**Ionisation energy, mean nearest-neighbour distance, electron affinity and minimum direct gap for films with (10-10) faces**

For 12 films with (10-10) faces, the ionisation energy, mean nearest-neighbour distance, electron affinity and minimum direct gap were calculated with LDA in CP2K 2026.2. The values are given below.

```
crystal           crystal structure                    film  ionisation energy (eV)  mean nearest-neighbour distance (Å)  electron affinity (eV)  minimum direct gap (eV)
Cs2ZrF6(10-10)                P-3m1                  21.4 Å                    7.52                                2.209                   0.667                      6.8
MgTe(10-10)               NiAs type                   7.2 Å                    6.06                                2.910                   4.751                      1.7
Cd3Se2S(10-10)                    –  11 Å, S at the surface                    6.00                                2.525                   4.837                      1.2
AlN(10-10)                 wurtzite                   8.1 Å                    5.85                                1.803                   3.068                      2.8
AlP(10-10)                 wurtzite                  13.4 Å                    5.79                                2.314                   4.136                      1.9
ZnSe(10-10)                wurtzite                  13.8 Å                    5.64                                2.384                   4.062                      1.6
InN(10-10)                 wurtzite                   6.1 Å                    5.52                                2.058                   4.890                      0.6
CdCN2(10-10)                   R-3m                   6.1 Å                    5.51                                1.446                   4.963                      0.6
AlGaCu2O4(10-10)              P-3m1                   7.6 Å                    5.26                                1.849                   4.378                      1.5
ZnS(10-10)                   P6_3mc                  10.9 Å                    5.07                                2.223                   4.147                      0.9
Pb4SeS3(10-10)                 R-3m                   6.1 Å                    4.82                                2.668                   4.453                      0.4
Na3Bi(10-10)               P6_3/mmc                   4.7 Å                    2.88                                2.853                   2.648                      0.2
```

Where the minimum direct gap is larger, the ionisation energy is mostly higher too. AlN(10-10) and MgTe(10-10) run against this. AlN(10-10) has the larger minimum direct gap (2.8 eV against 1.7 eV), but its ionisation energy, 5.85 eV, is lower than the 6.06 eV of MgTe(10-10). The ionisation energy of Cs2ZrF6(10-10), 7.52 eV, is the highest ionisation energy in the table. At the other end stands Na3Bi(10-10) with 2.88 eV.